## Calculated transverse speed of sound and mean nearest-neighbour distance across crystals of two elements

The table below lists the transverse speed of sound and mean nearest-neighbour distance of 9 crystals of two elements, all calculated with MACE-MPA-0+D3(BJ) in MACE 0.3.16.

| crystal | structure | transverse speed of sound (km/s) | mean nearest-neighbour distance (Å) |
|---|---|---|---|
| CdTe2 | Pa-3 | 1.448 | 2.835 |
| CdO | wurtzite | 1.560 | 2.207 |
| CdTe | P3_221 | 1.648 | 2.851 |
| ZnSe | wurtzite | 2.236 | 2.460 |
| NaN3 | R-3m | 2.984 | 1.530 |
| OsAs2 | Pnnm | 3.512 | 2.431 |
| Mg2Si | antifluorite | 4.130 | 2.703 |
| MgS | rock salt | 4.695 | 2.571 |
| CaO | rock salt | 4.831 | 2.393 |

The table spans transverse speed of sound values from 1.448 km/s for CdTe2 up to 4.831 km/s for CaO. In this table, mean nearest-neighbour distance and transverse speed of sound show no clear relation to each other. Splitting the table, the 3 entries that contain cadmium come out at a mean transverse speed of sound of 1.552 km/s, compared with 3.731 km/s for the remainder.